Each row gives lattice parameter a and density for one of 7 crystals of space group P3m1. The numbers were calculated with PBE+D3(BJ), using GPAW.

```
crystal    a (Å)  density (g/cm³)
Re4Se3S5   3.146             8.99
Bi6TeSe5   4.250             8.26
CdHg2Te3   4.619             7.13
PtSnSe2S2  3.695             6.84
HfMoTeS3   3.328             6.76
Nb2TeSeS2  3.404             6.10
Al2GaAs3   4.019             4.20
```

Sorting by lattice parameter a does not bring any clear order into the density.